For 11 crystals of space group Cmmm, the table shows the formation energies. These were obtained from PBE calculations in Quantum ESPRESSO. The mean atomic mass in the table was not calculated. It is taken from the formula.

| crystal | mean atomic mass (u) | formation energy (eV/atom) |
|---|---|---|
| NbW2 | 153.5 | -0.047 |
| TiNbIr2O8 | 54.4 | -1.786 |
| TiTaAl6 | 48.8 | -0.371 |
| YTaO4 | 55.6 | -3.132 |
| Ta3Nb | 158.9 | 0.004 |
| Ta2MoO8 | 53.3 | -2.482 |
| CoNiCl2F2 | 37.8 | -1.151 |
| ScInN2 | 46.9 | -0.751 |
| Ta2MoSe8 | 99.1 | -0.228 |
| Ta2MoS8 | 64.9 | -0.440 |
| Mn3Ni4Pd | 63.3 | -0.071 |

The formation energy ranges from -3.132 eV/atom for YTaO4 to 0.004 eV/atom for Ta3Nb. Crystals with a higher formation energy mostly have a higher mean atomic mass as well. There are exceptions. ScInN2 does not fit the pattern when set beside YTaO4. Its formation energy is higher (-0.751 eV/atom against -3.132 eV/atom). Its mean atomic mass is lower (46.9 u against 55.6 u). Along Ta2MoO8 -2.482 eV/atom, Ta2MoS8 -0.440 eV/atom, Ta2MoSe8 -0.228 eV/atom, one element is replaced by the next one down its group. Each step raises the formation energy.